**Lattice parameter a and formation energy of crystals of space group Fmm2 that contain oxygen**

For 9 crystals of space group Fmm2 that contain oxygen, the lattice parameter a and formation energy were computed at the PBEsol level with the unnamed code. The table gives the results.

```
crystal        a (Å)  formation energy (eV/atom)
Cs4Ag3AuO4    6.1383                      −0.809
Cs4AgAu3O4    6.1427                      −0.839
Zr2HfSnTe2O6  6.7365                      −2.307
Zn2AlAgS2O2   7.1598                      −1.153
Zr2HfSnS2O6   7.2537                      −2.518
Zr2HfSnSe2O6  7.2583                      −2.447
La3Lu3Ga2O10  8.9247                      −2.806
La3Eu3Ga2O10  9.2495                      −2.736
Sr3La3Ga2O10  9.3463                      −2.715
```

Of all entries, Sr3La3Ga2O10 has the largest lattice parameter a, 9.3463 Å, and Cs4Ag3AuO4 the smallest, 6.1383 Å. In most pairs of crystals, the one with the larger lattice parameter a has the lower formation energy. Sr3La3Ga2O10 and La3Lu3Ga2O10 go against this tendency. Sr3La3Ga2O10 has the larger lattice parameter a (9.3463 Å against 8.9247 Å), yet its formation energy, −2.715 eV/atom, is higher than that of La3Lu3Ga2O10, −2.806 eV/atom.